**Oxygen interstitials: calculated density of states near the Fermi level and defect formation energy**

The following table contains calculated values of the density of states near the Fermi level and defect formation energy for 16 oxygen interstitials. The calculations were performed in Quantum ESPRESSO 7.5 with PBE.

<table>
<tr><th>crystal</th><th>crystal structure</th><th>defect</th><th>DOS within 0.4 eV of the Fermi level (states/eV per atom)</th><th>defect formation energy (eV)</th></tr>
<tr><td>TaMoN2</td><td>Pmm2</td><td>O interstitial, cell of 33 atoms</td><td>0.394</td><td>3.88</td></tr>
<tr><td>WSi2</td><td>I4/mmm</td><td>O interstitial, −2.4% biaxial strain in the (001) plane, cell of 28 atoms</td><td>0.206</td><td>3.01</td></tr>
<tr><td>CuO</td><td>P4_2/mmc</td><td>O interstitial, cell of 33 atoms</td><td>0.531</td><td>2.95</td></tr>
<tr><td>TiN</td><td>rock salt</td><td>O interstitial, cell of 33 atoms</td><td>0.428</td><td>2.35</td></tr>
<tr><td>Ru3PbO8</td><td>Cmmm</td><td>O interstitial, cell of 25 atoms</td><td>0.627</td><td>1.59</td></tr>
<tr><td>TiNb3N4</td><td>P-6m2</td><td>O interstitial, cell of 33 atoms</td><td>0.322</td><td>1.26</td></tr>
<tr><td>TiCoSi</td><td>P-62m</td><td>O interstitial, cell of 28 atoms</td><td>0.675</td><td>-0.12</td></tr>
<tr><td>TiWSi2</td><td>Imm2</td><td>O interstitial, cell of 33 atoms</td><td>0.495</td><td>-0.57</td></tr>
<tr><td>RhPb2</td><td>I4/mcm</td><td>O interstitial, cell of 25 atoms</td><td>0.545</td><td>-0.74</td></tr>
<tr><td>NbRu3</td><td>Cu3Au type</td><td>O interstitial, cell of 33 atoms</td><td>0.990</td><td>-1.18</td></tr>
<tr><td>Ga2PN</td><td>P3m1</td><td>O interstitial, −4.5% biaxial strain in the (0001) plane, cell of 37 atoms</td><td>0.083</td><td>-1.26</td></tr>
<tr><td>Ta2N</td><td>P-31m</td><td>O interstitial, cell of 28 atoms</td><td>0.419</td><td>-1.49</td></tr>
<tr><td>GaInSbP</td><td>P3m1</td><td>O interstitial, cell of 37 atoms</td><td>0.165</td><td>-2.32</td></tr>
<tr><td>Si3C</td><td>P-4m2</td><td>O interstitial, cell of 33 atoms</td><td>0.146</td><td>-2.33</td></tr>
<tr><td>Nb5Sb4</td><td>I4/m</td><td>O interstitial, cell of 28 atoms</td><td>0.517</td><td>-2.46</td></tr>
<tr><td>KLiTi4O8</td><td>F-43m</td><td>O interstitial, cell of 29 atoms</td><td>0.224</td><td>-3.47</td></tr>
</table>

Of the crystals in the table, the O interstitial in NbRu3 has the highest density of states near the Fermi level, at 0.990 states/eV per atom, and the O interstitial in Ga2PN has the lowest, at 0.083 states/eV per atom. From these data, no systematic connection between density of states near the Fermi level and defect formation energy can be identified. Separating the 3 crystals that contain niobium from the rest gives mean densities of states near the Fermi level of 0.610 states/eV per atom and 0.380 states/eV per atom, respectively. Defect energies are stated for neutral defects, with atoms exchanged with the pure elements.